Here are 13 films that contain lithium with their ionisation energy and band gap. The values come from HSE06@PBE calculations run in GPAW 26.7.0. Structures: relaxed earlier with PBEsol, then used as they were.

| crystal | crystal structure | film | ionisation energy (eV) | band gap (eV) |
|---|---|---|---|---|
| CaLi2GeO4(100) | I-42m | 10.3 Å | 8.371 | 5.343 |
| LiTaO3(11-20) | R3c | 7.7 Å | 8.185 | 4.937 |
| LiCl(110) | rock salt | 5.4 Å | 7.330 | 5.856 |
| LiSiNO(100) | Pca2_1 | 13.0 Å | 7.026 | 5.141 |
| Li3Al2GaO6(010) | C2/m | 4.3 Å | 6.739 | 4.052 |
| LiInO2(100) | I4_1/amd | 8.7 Å | 6.636 | 3.280 |
| Li2HCl(11-20) | R-3m | 8.3 Å | 6.017 | 4.596 |
| LiInAsCl(11-20) | R3m | 4.2 Å | 5.866 | 2.915 |
| LiYO2(010) | P2_1/c | 9.1 Å | 5.787 | 4.416 |
| Li2S(111) | antifluorite | 16.4 Å | 5.286 | 4.401 |
| Li3AuS2(010) | Ibam | 5.6 Å | 4.785 | 3.106 |
| Li2SnN2(10-11) | P-3m1 | 7.5 Å | 3.876 | 1.949 |
| LiMgN(001) | Pnma | 10.0 Å | 3.646 | 1.282 |

As a rule, though with exceptions, the ionisation energy is higher where the band gap is larger. This does not hold for LiYO2(010) and LiInO2(100), though: the band gap of LiYO2(010) is larger (4.416 eV compared with 3.280 eV), yet its ionisation energy is lower than that of LiInO2(100) (5.787 eV compared with 6.636 eV).

For the 6 crystals that contain oxygen, the ionisation energy averages 7.124 eV. The others average 5.258 eV. CaLi2GeO4(100) has the highest ionisation energy in the table at 8.371 eV, and LiMgN(001) the lowest at 3.646 eV.